### Maximum zone-centre phonon frequency without LO shift, band gap and minimum optical phonon frequency of crystals that contain sulfur

The table below lists the maximum zone-centre phonon frequency without LO shift, band gap and minimum optical phonon frequency of 7 crystals that contain sulfur, all calculated with LDA in GPAW.

```
crystal             max. phonon at Γ, no LO shift (cm⁻¹)  band gap (eV)  min. optical phonon at Γ (cm⁻¹)
MoS2 (P6_3/mmc)                                    474.6           0.69                             35.8
LiInS2 (P3m1)                                      441.9           0.58                             55.2
PdPtSe2S2 (P2_1/c)                                 428.5           0.28                             11.0
ZnHgS2 (R3m)                                       337.1           0.36                             38.9
CdHgTeS (P3m1)                                     268.4           0.00                             23.1
Cd2SnS3 (P-3m1)                                    259.2           0.00                             69.9
Ba2SnS3 (P-3m1)                                    242.0           1.32                             28.1
```

Within this table, knowing the maximum zone-centre phonon frequency without LO shift of a crystal gives little indication of its band gap.